VASP 6.6.1 was used with PBEsol to calculate the Poisson's ratio, Debye temperature and refractive index of the 9 crystals that contain tantalum tabulated below.

```
crystal             Poisson's ratio  elastic Debye temperature (K)  long-wavelength refractive index
Cs2TaNbO6 (Pmm2)             0.3026                          295.6                              2.03
Sr2ScTaO6 (Fm-3m)            0.2512                          557.4                              2.18
Sr2ScTaO6 (P4/mmm)           0.2622                          542.3                              2.21
KTaO3 (Cmmm)                 0.3045                          433.8                              2.21
Ba2TaGaO6 (Fm-3m)            0.2724                          476.7                              2.21
TaSbO5 (P2/m)                0.2972                          449.1                              2.21
LiTaO3 (R3c)                 0.2162                          526.5                              2.28
RbLiTa2O6 (Fm-3m)            0.2512                          584.0                              2.36
NaTaN2 (R-3m)                0.2134                          509.8                              3.00
```

The values of refractive index span from 2.03 (Cs2TaNbO6) up to 3.00 (NaTaN2). Crystals with a higher refractive index generally have a lower Poisson's ratio, although the pattern is not without exceptions.

One counter-example is KTaO3, whose refractive index of 2.21 is higher than the 2.18 of Sr2ScTaO6 (Fm-3m). Even so, its Poisson's ratio is higher, at 0.3045 compared with 0.2512. Sr2ScTaO6 (Fm-3m) (2.18) and KTaO3 (2.21) are almost matched in refractive index, yet their Poisson's ratio differs noticeably, at 0.2512 and 0.3045 respectively.